The table below lists the maximum gap near the Fermi level and maximum atomic spin moment of 8 point defects in crystals that contain nickel, all calculated with r2SCAN in GPAW 26.7.0. The crystal structures were relaxed beforehand with PBEsol, not with the method used for these values.

```
crystal	crystal structure	defect	max. gap near the Fermi level (eV)	max. spin moment of an atom (μB)
Sr2NiMoO6	I4/m	Mo-on-Ni antisite, cell of 40 atoms	0.69	1.70
V2NiTe2O10	P-1	O vacancy (next to 1 Ni and 2 Te), cell of 29 atoms	0.82	1.64
HfTiNi2O6	R3	Au-doped, cell of 40 atoms	0.86	1.69
CsNiCl3	P6_3/mmc	Cs interstitial, cell of 31 atoms	1.02	1.59
NiWO4	P2/c	Cu-doped, cell of 24 atoms	1.08	1.67
NiO	R-3m	Rh-doped, cell of 28 atoms	1.12	1.59
Sr2NiTeO6	I4/m	Lu-doped, cell of 30 atoms	1.27	1.57
BaSrNiWO6	F-43m	La-doped, cell of 40 atoms	2.01	1.63
```

In this set, La-doped BaSrNiWO6 has the largest maximum gap near the Fermi level, 2.01 eV, and the Mo-on-Ni antisite in Sr2NiMoO6 the smallest, 0.69 eV. Looking down the columns, crystals with a larger maximum gap near the Fermi level usually show a smaller maximum atomic spin moment. Compare La-doped BaSrNiWO6 with the Cs interstitial in CsNiCl3. Although La-doped BaSrNiWO6 has the larger maximum gap near the Fermi level, 2.01 eV against 1.02 eV, its maximum atomic spin moment of 1.63 μB is larger than that of the Cs interstitial in CsNiCl3, 1.59 μB.